Computed values of density of states near the Fermi level and work function for sheets that contain oxygen

For 6 sheets that contain oxygen, the density of states near the Fermi level and work function were calculated with rSCAN in GPAW, and the results are collected in the following table. The structures used here had previously been relaxed with PBEsol.

| crystal | DOS within 0.2 eV of the Fermi level (states/eV per atom) | work function (eV) |
|---|---|---|
| NbO2 | 0.72 | 7.234 |
| FeCoO4 | 0.29 | 7.741 |
| Nb2CO2 | 0.19 | 5.887 |
| FeRhO4 | 0.40 | 7.312 |
| VClO | 0.35 | 5.644 |
| V2CO2 | 0.31 | 6.812 |

The values of the work function are scattered without apparent order when they are set against the density of states near the Fermi level. Among the crystals listed, FeCoO4 has the largest work function, at 7.741 eV, whereas the smallest work function, 5.644 eV, belongs to VClO.